# Values of bulk modulus and density for crystals of space group P4/mmm that contain oxygen

The table lists bulk modulus and density for 13 crystals of space group P4/mmm that contain oxygen. All values were calculated with CHGNet 0.3.0 in the chgnet package.

```
crystal    bulk modulus (GPa)  density (g/cm³)
CrSO6                   106.0            3.321
SrTiFe2O6               182.9            5.084
CrReO6                  153.7            5.255
WMoO6                   198.8            5.448
Sr2MnSnO6               123.9            5.724
SrCdO2                   90.7            5.951
BaCoCO2                 123.9            6.075
Ba2VNiO6                119.2            6.118
BaHfSO2                 104.7            6.864
Ba2TaFeO6               126.2            7.254
CdCuO2                  136.9            7.333
LaHf2CuO6               174.8            7.950
PbSbNO2                 162.8            9.018
```

The density is highest for PbSbNO2 (9.018 g/cm³). It is lowest for CrSO6 (3.321 g/cm³). The bulk modulus does not follow the density in any clear way here.